We calculated the ionisation energy, band gap and surface energy of 14 films with (11-20) faces that contain antimony with PBEsol. The runs were done in GPAW 26.7.0. The table below collects the results.

| crystal | crystal structure | film | ionisation energy (eV) | band gap (eV) | surface energy (J/m²) |
|---|---|---|---|---|---|
| GaBSb2(11-20) | P3m1 | 4.0 Å | 5.08 | 0.849 | 0.453 |
| Ca4Sb2Se(11-20) | P-6m2 | 5.0 Å | 3.13 | 0.745 | 0.508 |
| Al2SbAs(11-20) | R3m | 12.6 Å | 4.99 | 0.634 | 0.642 |
| Al3Ga2Sb5(11-20) | R3m | 8.7 Å | 4.76 | 0.598 | 0.595 |
| SrZn2Sb2(11-20) | P-3m1 | 9.0 Å | 3.80 | 0.726 | 0.506 |
| GaSb(11-20) | wurtzite | 6.5 Å | 4.96 | 0.473 | 0.515 |
| AlGaSbAs(11-20) | R3m | 8.3 Å | 4.94 | 0.766 | 0.616 |
| Sn2SbBr(11-20) | P-6m2 | 4.3 Å | 4.53 | 0.298 | 0.313 |
| In2SbP(11-20) | R3m | 4.4 Å | 5.10 | 1.462 | 0.405 |
| Al2GaSb3(11-20) | P3m1 | 4.4 Å | 5.06 | 1.281 | 0.517 |
| Al3SbAs2(11-20) | P3m1 | 4.1 Å | 5.48 | 1.694 | 0.583 |
| AlInSbAs(11-20) | P3m1 | 10.8 Å | 5.00 | 0.905 | 0.523 |
| AlIn2Sb2As(11-20) | P3m1 | 11.1 Å | 4.81 | 0.666 | 0.501 |
| CaZn2Sb2(11-20) | P-3m1 | 6.6 Å | 4.04 | 0.390 | 0.585 |

We observe a positive trend between the ionisation energy and the band gap. Exceptions may occur. Compare GaSb(11-20) with Ca4Sb2Se(11-20). The ionisation energy is higher for GaSb(11-20) (4.96 eV against 3.13 eV). The band gap is smaller for GaSb(11-20) (0.473 eV against 0.745 eV).